For 6 crystals with the rock-salt structure, the minimum direct gap and lattice parameter a were calculated with vdW-DF2, using SIESTA, and the results are collected in the table. The column of mean atomic mass comes from the formula, not from the calculations.

<table>
<tr><th>crystal</th><th>mean atomic mass (u)</th><th>minimum direct gap (eV)</th><th>a (Å)</th></tr>
<tr><td>CsCl</td><td>84.2</td><td>4.543</td><td>6.94</td></tr>
<tr><td>RbCl</td><td>60.5</td><td>4.555</td><td>6.62</td></tr>
<tr><td>KCl</td><td>37.3</td><td>4.863</td><td>6.32</td></tr>
<tr><td>CsF</td><td>76.0</td><td>5.419</td><td>6.09</td></tr>
<tr><td>NaCl</td><td>29.2</td><td>4.975</td><td>5.70</td></tr>
<tr><td>YN</td><td>51.5</td><td>0.831</td><td>4.99</td></tr>
</table>

The mean atomic mass and the minimum direct gap show no clear relation in this table. No crystal here exceeds CsF in minimum direct gap, which reaches 5.419 eV, and none falls below YN, which comes to 0.831 eV.